We calculate the lattice parameter a, degree of spin polarisation near the Fermi level, density of states near the Fermi level and maximum atomic spin moment of 6 crystals of space group Fm-3m that contain nitrogen with PBE in the unnamed plane-wave code, and the following table reports the results.

| crystal | a (Å) | degree of spin polarisation (%) | DOS within 0.2 eV of the Fermi level (states/eV per atom) | max. spin moment of an atom (μB) |
|---|---|---|---|---|
| Sc6Cr2CN | 9.0022 | 14.9 | 1.129 | 3.894 |
| Fe8CN | 7.5592 | 30.8 | 1.236 | 3.027 |
| Co8CN | 7.4534 | 76.7 | 1.366 | 2.008 |
| AlFe6BiN2 | 7.7919 | 52.5 | 0.714 | 1.829 |
| AlFe6SbN2 | 7.7006 | 42.9 | 0.965 | 1.706 |
| Ni8CN | 7.4672 | 45.2 | 1.586 | 0.689 |

Among these crystals, Sc6Cr2CN has the largest lattice parameter a, 9.0022 Å, and Co8CN the smallest, 7.4534 Å. As a rule, though not without exception, the crystals with the larger lattice parameter a show the lower density of states near the Fermi level. One exception concerns Sc6Cr2CN and AlFe6BiN2: Sc6Cr2CN has the larger lattice parameter a, 9.0022 Å compared with 7.7919 Å, but its density of states near the Fermi level, 1.129 states/eV per atom, is higher than the 0.714 states/eV per atom of AlFe6BiN2.